## Crystals of space group I4/mmm: formation energy and density of states near the Fermi level

We report the formation energy and density of states near the Fermi level of 11 crystals of space group I4/mmm, calculated at the r2SCAN level with the unnamed plane-wave code.

| crystal | formation energy (eV/atom) | DOS within 0.2 eV of the Fermi level (states/eV per atom) |
|---|---|---|
| Sc2Si2B | -0.12 | 0.472 |
| ThRu2Sn2 | -0.35 | 0.455 |
| Ni4Sn2BiSb | 0.17 | 0.632 |
| SrCd4 | -0.27 | 0.521 |
| YScSi | -0.75 | 1.086 |
| Al3W2 | 0.07 | 0.429 |
| Sc2Al2As3N | -0.95 | 0.112 |
| In4Cu3 | 0.05 | 0.352 |
| Ta2PtRu | -0.52 | 0.625 |
| InPd3 | -0.50 | 0.362 |
| Al3Os2 | -0.56 | 0.332 |

With 0.17 eV/atom, the formation energy of Ni4Sn2BiSb is the highest in the set. At the other end, Sc2Al2As3N has -0.95 eV/atom. We see no systematic dependence of formation energy on density of states near the Fermi level here. Nearly the same density of states near the Fermi level (0.632 states/eV per atom, 0.625 states/eV per atom) does not imply similar formation energy, as Ni4Sn2BiSb (0.17 eV/atom) and Ta2PtRu (-0.52 eV/atom) show. On average, formation energy is -0.61 eV/atom for the 3 crystals that contain scandium and -0.24 eV/atom for the rest.